**Change in volume per atom and distance to the site's neighbours of point defects in crystals that contain selenium**

For 8 point defects in crystals that contain selenium I have put together the change in volume per atom and distance to the site's neighbours below. None of these numbers are measured. They come from PBE calculations run in CP2K.

| crystal | crystal structure | defect | change in volume (%) | mean distance to neighbours (Å) |
|---|---|---|---|---|
| Hg5Te3Se2 | Imm2 | 20% Al | −1.2 | 2.60 |
| Pb3SeS2 | I4/mmm | As-doped, cell of 30 atoms | −0.2 | 3.01 |
| In2SeS2 | C2 | 12.5% Br | 4.3 | 3.03 |
| SnPbSeS | Pmm2 | Bi-doped, cell of 32 atoms | 1.9 | 3.15 |
| MgH2SeO5 | C2/c | Te-doped, cell of 36 atoms | 2.7 | 1.88 |
| AlCuSeS | R3m | 25% Pt | 2.0 | 2.37 |
| LuTlSe2 | R-3m | 12.5% P | −2.0 | 2.78 |
| Ge2SnTeSe2 | P3m1 | 25% P | −4.4 | 2.82 |

The change in volume per atom ranges from −4.4 % for Ge2SnTeSe2 with 25% P up to 4.3 % for In2SeS2 with 12.5% Br. Knowing the distance to the site's neighbours of a crystal here tells you little about its change in volume per atom.